This data set contains 7 crystals of three elements. For each, the unnamed code with r2SCAN+D3(BJ) provides the calculated elastic constant C13 and mean nearest-neighbour distance.

| crystal | C13 (GPa) | mean nearest-neighbour distance (Å) |
|---|---|---|
| BeSnP2 (I-42d) | 54 | 2.26 |
| WMoSe4 (P-6m2) | 11 | 2.53 |
| GaAlN2 (R-3m) | 78 | 2.04 |
| AgInTe2 (I-42d) | 39 | 2.78 |
| MgSnO3 (R-3) | 88 | 2.03 |
| ScInN2 (R-3m) | 103 | 2.26 |
| YIO (P4/nmm) | 12 | 2.61 |

At 2.78 Å, the mean nearest-neighbour distance of AgInTe2 is the largest in the table. MgSnO3 sits at the other end with 2.03 Å. In most cases, a crystal whose mean nearest-neighbour distance is larger has a lower elastic constant C13. Compare AgInTe2 with WMoSe4: AgInTe2 has a larger mean nearest-neighbour distance (2.78 Å against 2.53 Å), and still its elastic constant C13 is higher (39 GPa against 11 GPa).